Comparing crystals that contain indium by effective electron mass, volume per atom and formation energy

In this example, CP2K and PBEsol were used to calculate the effective electron mass, volume per atom and formation energy for 10 crystals that contain indium, and the results are collected in the table below.

```
crystal        structure  electron mass (mₑ)  volume per atom (Å³)  formation energy (eV/atom)
InPO4           I4_1/amd                0.33                11.299                     −1.9441
Al2Ga3InP6            Cm                0.12                21.341                     −0.4258
AlInO3               R3c                0.28                10.370                     −2.2986
LiInO2          I4_1/amd                0.28                11.120                     −1.7519
Al8In2Sb4AsP5         Cm                0.36                25.312                     −0.2765
ScAlGaInO6            R3                0.32                10.724                     −2.5139
GaInBi2O6          P-6m2                0.36                14.771                     −1.3232
Ba2VInO6           Fm-3m                2.03                13.514                     −2.5086
AlGaIn3P5         C222_1                0.08                23.560                     −0.3096
ScGa2InO6             R3                0.29                11.059                     −2.1988
```

Next, compare volume per atom and formation energy. In this table, a larger volume per atom usually goes along with a higher formation energy. Exceptions do occur, such as Ba2VInO6 compared with LiInO2. With 13.514 Å³ against 11.120 Å³, Ba2VInO6 has the larger volume per atom, but its formation energy (−2.5086 eV/atom) is lower than that of LiInO2 (−1.7519 eV/atom). Here is another way to group the data. Taking only the 7 crystals that contain oxygen, the mean formation energy is −2.0770 eV/atom. All the others give −0.3373 eV/atom. Looking down the column, Al8In2Sb4AsP5 has the highest formation energy in the table (−0.2765 eV/atom), while ScAlGaInO6 has the lowest (−2.5139 eV/atom). Whether all of these crystals can be made is not something these calculations show. Some of them exist only on paper.